Calculations with PBEsol+U, performed in Quantum ESPRESSO, provide the mean nearest-neighbour distance and effective electron mass of 12 crystals of three elements, which are shown in the table.

| crystal | structure | mean nearest-neighbour distance (Å) | electron mass (mₑ) |
|---|---|---|---|
| TiSiO4 | F-43m | 1.651 | 3.42 |
| LiCrO2 | R-3m | 2.039 | 1.41 |
| Zr3HfO8 | P-43m | 2.079 | 1.22 |
| LiScO2 | R-3m | 1.851 | 0.57 |
| HfSiO4 | Cmmm | 1.848 | 0.53 |
| FeRuSe4 | P2/m | 2.400 | 0.52 |
| SnSiO4 | F-43m | 1.661 | 0.49 |
| MgTiO3 | R3m | 1.882 | 0.42 |
| SiGeO4 | Cmmm | 1.809 | 0.34 |
| Mg4ZnO5 | I4/m | 2.098 | 0.33 |
| Mg4ZnSe5 | I4/m | 2.678 | 0.30 |
| SnSiO4 | Cmmm | 1.838 | 0.27 |

The largest effective electron mass in the table belongs to TiSiO4 (3.42 mₑ), while SnSiO4 (Cmmm) has the smallest (0.27 mₑ). In this table, the effective electron mass and the mean nearest-neighbour distance show no clear relation to each other. The crystals HfSiO4 and FeRuSe4 have nearly the same effective electron mass (0.53 mₑ and 0.52 mₑ), but clearly different values of mean nearest-neighbour distance (1.848 Å and 2.400 Å).